Computed values of mean nearest-neighbour distance and density for crystals of space group R-3m

The following table contains calculated mean nearest-neighbour distance and density for 9 crystals of space group R-3m. The calculations used optB86b-vdW as implemented in VASP 6.6.1.

| crystal | mean nearest-neighbour distance (Å) | density (g/cm³) |
|---|---|---|
| W3Mo2 | 2.732 | 15.7 |
| Bi3SbSe6 | 2.884 | 7.1 |
| InAgO2 | 2.109 | 7.1 |
| TiCo | 2.488 | 6.7 |
| Sb | 2.950 | 6.5 |
| GeSnSe2 | 2.884 | 5.9 |
| As | 2.557 | 5.7 |
| NiRuSi4 | 2.368 | 5.3 |
| BaSrTe2 | 3.382 | 5.0 |

For these crystals, the density and the mean nearest-neighbour distance appear unrelated. The largest and smallest values of the mean nearest-neighbour distance are those of BaSrTe2 (3.382 Å) and InAgO2 (2.109 Å).